## Computed minimum direct gap, mean nearest-neighbour distance and formation energy for crystals of three elements

Here are the calculated minimum direct gap, mean nearest-neighbour distance and formation energy of 12 crystals of three elements. Method: LDA, run in SIESTA.

```json
[
  {"crystal": "Ba3SeS2", "structure": "P-3m1", "minimum direct gap (eV)": 2.2, "mean nearest-neighbour distance (Å)": 3.17, "formation energy (eV/atom)": -2.35},
  {"crystal": "CdPbSe2", "structure": "R-3m", "minimum direct gap (eV)": 0.7, "mean nearest-neighbour distance (Å)": 2.87, "formation energy (eV/atom)": -0.54},
  {"crystal": "InAlSb2", "structure": "R3m", "minimum direct gap (eV)": 0.5, "mean nearest-neighbour distance (Å)": 2.69, "formation energy (eV/atom)": -0.12},
  {"crystal": "ZrPtGe", "structure": "half-Heusler", "minimum direct gap (eV)": 1.9, "mean nearest-neighbour distance (Å)": 2.64, "formation energy (eV/atom)": -1.03},
  {"crystal": "Cd4HgS5", "structure": "Imm2", "minimum direct gap (eV)": 0.8, "mean nearest-neighbour distance (Å)": 2.49, "formation energy (eV/atom)": -0.70},
  {"crystal": "GaInS2", "structure": "P3m1", "minimum direct gap (eV)": 1.0, "mean nearest-neighbour distance (Å)": 2.43, "formation energy (eV/atom)": -0.69},
  {"crystal": "W4SeS7", "structure": "Pm", "minimum direct gap (eV)": 1.4, "mean nearest-neighbour distance (Å)": 2.40, "formation energy (eV/atom)": -1.11},
  {"crystal": "SrCaO2", "structure": "Pnma", "minimum direct gap (eV)": 3.1, "mean nearest-neighbour distance (Å)": 2.31, "formation energy (eV/atom)": -3.28},
  {"crystal": "SnPbO2", "structure": "P2_1/m", "minimum direct gap (eV)": 2.0, "mean nearest-neighbour distance (Å)": 2.22, "formation energy (eV/atom)": -1.42},
  {"crystal": "ScGaN2", "structure": "P-4m2", "minimum direct gap (eV)": 3.0, "mean nearest-neighbour distance (Å)": 1.99, "formation energy (eV/atom)": -1.49},
  {"crystal": "SiAs2O7", "structure": "P6_3/m", "minimum direct gap (eV)": 3.0, "mean nearest-neighbour distance (Å)": 1.71, "formation energy (eV/atom)": -1.69},
  {"crystal": "InB3N4", "structure": "C2/m", "minimum direct gap (eV)": 0.2, "mean nearest-neighbour distance (Å)": 1.53, "formation energy (eV/atom)": -1.02}
]
```

A higher formation energy tends to go with a smaller minimum direct gap. CdPbSe2 and InB3N4 break the trend. With −0.54 eV/atom, the formation energy of CdPbSe2 is higher than the −1.02 eV/atom of InB3N4. The minimum direct gap of CdPbSe2 is larger, though: 0.7 eV against 0.2 eV. ZrPtGe and InB3N4 have nearly the same formation energy (−1.03 eV/atom and −1.02 eV/atom). Their minimum direct gap differs clearly: 1.9 eV against 0.2 eV. Of the crystals, 3 contain oxygen. Their mean formation energy is −2.13 eV/atom, against −1.01 eV/atom for the others.